## Minimum direct gap and formation energy of crystals of space group Cm

This table holds the minimum direct gap and formation energy that I calculated for 12 crystals of space group Cm. The calculations were done with PBE in VASP.

| crystal | minimum direct gap (eV) | formation energy (eV/atom) |
|---|---|---|
| MgHgS2 | 0.947 | -0.7635 |
| MgZn3Te4 | 1.168 | -0.5505 |
| GeSn5O6 | 1.217 | -1.2487 |
| CaZn5O6 | 1.144 | -1.6463 |
| Cs4Sb3As3 | 0.403 | -0.4184 |
| ZnCdGe2O4 | 1.430 | -1.1184 |
| B5AsP2N2 | 0.226 | -0.2226 |
| Lu3GaO6 | 2.978 | -3.1114 |
| BeCdSeS | 1.656 | -0.6904 |
| Cs2Sn4Br5Cl5 | 3.065 | -1.2385 |
| AlGa7As5P3 | 0.743 | -0.3846 |
| ScAlGa4N6 | 2.563 | -0.7828 |

In most cases a higher formation energy goes along with a smaller minimum direct gap. BeCdSeS and CaZn5O6 are an exception. BeCdSeS has the higher formation energy (-0.6904 eV/atom against -1.6463 eV/atom). Yet its minimum direct gap is larger, at 1.656 eV against 1.144 eV. Comparing ScAlGa4N6 with GeSn5O6 gives another exception. ScAlGa4N6 has the higher formation energy, -0.7828 eV/atom compared with -1.2487 eV/atom. Its minimum direct gap, however, is larger, with 2.563 eV for ScAlGa4N6 and 1.217 eV for GeSn5O6. Of all the crystals, B5AsP2N2 has the highest formation energy, at -0.2226 eV/atom, and Lu3GaO6 has the lowest, at -3.1114 eV/atom. With formation energies of -1.2487 eV/atom and -1.2385 eV/atom, GeSn5O6 and Cs2Sn4Br5Cl5 are nearly alike in this respect, but not in minimum direct gap, which is 1.217 eV and 3.065 eV. The mean formation energy is -1.7812 eV/atom for the 4 crystals that contain oxygen and -0.6314 eV/atom for those that do not.

Some of these crystals exist only on paper, and calculations like these do not show whether they can all be made.